We calculated the mean nearest-neighbour distance and surface energy of 11 films with (110) faces with MACE-MPA-0, running the calculations in MACE. The table gathers the results.

| crystal | crystal structure | film | mean nearest-neighbour distance (Å) | surface energy (J/m²) |
|---|---|---|---|---|
| Li2S(110) | antifluorite | 8.0 Å | 2.41 | 0.49 |
| GaP(110) | zinc blende | 9.7 Å | 2.35 | 0.75 |
| NiSi2(110) | fluorite | 5.8 Å | 2.32 | 1.21 |
| ZnFeNi2(110) | Pmmm | 4.1 Å | 2.41 | 1.49 |
| HfCo(110) | CsCl type | 8.8 Å | 2.60 | 1.63 |
| TiNb(110) | I4_1/amd | 9.1 Å | 2.71 | 1.73 |
| TiSiGe(110) | F222 | 8.5 Å | 2.55 | 1.93 |
| Pt(110) | fcc | 12.5 Å | 2.74 | 2.07 |
| Ti2MnCo(110) | P4/mmm | 8.4 Å | 2.50 | 2.25 |
| Mo(110) | bcc | 15.4 Å | 2.70 | 2.76 |
| TaWMo(110) | I4mm | 4.5 Å | 2.64 | 2.81 |

- The largest mean nearest-neighbour distance belongs to Pt(110) (2.74 Å), the smallest to NiSi2(110) (2.32 Å).
- There is a tendency here, though not a strict law. A larger mean nearest-neighbour distance generally goes with a higher surface energy.
- TiNb(110) and Ti2MnCo(110) run against this tendency. TiNb(110) has the larger mean nearest-neighbour distance of the two (2.71 Å and 2.50 Å), while its surface energy is lower (1.73 J/m² and 2.25 J/m²).
- For TiNb(110), the mean nearest-neighbour distance is 2.71 Å and the surface energy is 1.73 J/m². For Mo(110), the mean nearest-neighbour distance is 2.70 Å, close to that of TiNb(110), but the surface energy is 2.76 J/m².